### Table of change in volume per atom, density of states near the Fermi level and distance to the site's neighbours for point defects in crystals that contain cobalt

Below, 8 point defects in crystals that contain cobalt are listed together with their change in volume per atom, density of states near the Fermi level and distance to the site's neighbours. All values were obtained from calculations with LDA in CP2K.

\begin{tabular}{lrrrrr}
\hline
crystal & crystal structure & defect & change in volume (\%) & DOS within 0.4 eV of the Fermi level (states/eV per atom) & mean distance to neighbours (Å) \\
\hline
TiCo2 & cubic Laves & 12.5\% Sc & 1.1 & 1.314 & 2.7646 \\
Co2NiS4 & spinel & Cu-doped, cell of 28 atoms & 1.2 & 0.497 & 2.1864 \\
Co2CuS4 & spinel & 25\% Si & 2.2 & 0.451 & 2.2650 \\
TiCoNiSi6 & P3m1 & 16.7\% Ga & 2.5 & 0.348 & 2.5590 \\
CoNiSi4 & R-3m & 25\% As & 6.7 & 0.346 & 2.5821 \\
CoNi3Si8 & Pm-3m & 12.5\% As & 3.7 & 0.271 & 2.3774 \\
Co2NiSi6 & P-3m1 & 4.17\% In & 2.3 & 0.263 & 2.4432 \\
Co3NiSi8 & Pm-3m & 12.5\% As & 2.8 & 0.248 & 2.3393 \\
\hline
\end{tabular}

- With 1.314 states/eV per atom, the density of states near the Fermi level of TiCo2 with 12.5% Sc is the highest in the table. That of Co3NiSi8 with 12.5% As, 0.248 states/eV per atom, is the lowest.
- A larger change in volume per atom is in general accompanied by a lower density of states near the Fermi level.
- One departure is seen for CoNiSi4 with 25% As, whose change in volume per atom of 6.7 % is larger than the 2.3 % of Co2NiSi6 with 4.17% In, while its density of states near the Fermi level of 0.346 states/eV per atom is higher than the 0.263 states/eV per atom of Co2NiSi6 with 4.17% In.
- A mean density of states near the Fermi level of 0.295 states/eV per atom is found for the 5 crystals that contain silicon. The others average 0.754 states/eV per atom.